Here 9 molybdenum-doped crystals are compared by their substitution energy and density of states near the Fermi level, each value calculated with r2SCAN as implemented in VASP 6.6.1.

| crystal | crystal structure | defect | substitution energy (eV) | DOS within 0.4 eV of the Fermi level (states/eV per atom) |
|---|---|---|---|---|
| TiAl6W | P4/mmm | Mo-doped, cell of 32 atoms | -0.668 | 0.279 |
| Nb3Sn | Pm-3n | Mo-doped, cell of 32 atoms | 0.129 | 1.063 |
| V3Pd | Pm-3n | Mo-doped, cell of 32 atoms | 0.359 | 1.259 |
| MnNi3 | Cu3Au type | Mo-doped, cell of 32 atoms | 0.827 | 0.655 |
| ZrHfC | Pmn2_1 | Mo-doped, cell of 24 atoms | 0.832 | 0.534 |
| Ti2N | I4_1/amd | Mo-doped, cell of 30 atoms | 1.490 | 0.486 |
| TaNb5N6 | Cm | Mo-doped, cell of 36 atoms | 1.896 | 0.153 |
| Ta2NbN3 | P-6 | Mo-doped, cell of 36 atoms | 2.443 | 0.179 |
| ZrHf2CN2 | P3m1 | Mo-doped, cell of 24 atoms | 2.718 | 0.267 |

As a rule, though not without exceptions, a higher substitution energy goes with a lower density of states near the Fermi level in this table. Compare Mo-doped MnNi3 with Mo-doped TiAl6W. With 0.827 eV against -0.668 eV, Mo-doped MnNi3 has the higher substitution energy, and still its density of states near the Fermi level is higher: 0.655 states/eV per atom against 0.279 states/eV per atom. Here the defects carry no charge, and the energies assume atoms are exchanged with the pure elements.